For 11 crystals that contain iridium, the density and mean nearest-neighbour distance below were computed with SevenNet-l3i5 using SevenNet. Mean atomic mass comes from the formula, not from the calculations.

```
crystal        structure  density (g/cm³)  mean nearest-neighbour distance (Å)  mean atomic mass (u)
FeIr3         Cu3Au type           19.010                                 2.69                158.13
VIr3          Cu3Au type           18.405                                 2.72                156.90
IrMo             WC type           15.871                                 2.75                144.09
Ir2P        antifluorite           15.752                                 2.42                138.47
LaIr2        cubic Laves           14.976                                 2.90                174.45
Pt3IrSi4              Pm           12.139                                 2.42                111.22
Fe2IrSn            F-43m           12.031                                 2.67                105.66
NiPd2IrGe2         P-4m2           11.232                                 2.47                101.50
TaIr3O8             Cmmm           10.826                                 2.00                 73.80
IrAs2             P2_1/c           10.456                                 2.47                114.02
TiPd2IrSi4            Pm            7.915                                 2.47                 70.66
```

Where the mean atomic mass is higher, the mean nearest-neighbour distance tends to be larger too. The trend fails for Ir2P against Fe2IrSn. With the higher mean atomic mass (138.47 u against 105.66 u), Ir2P has the smaller mean nearest-neighbour distance (2.42 Å against 2.67 Å). The mean nearest-neighbour distance is largest for LaIr2, at 2.90 Å, and smallest for TaIr3O8, at 2.00 Å.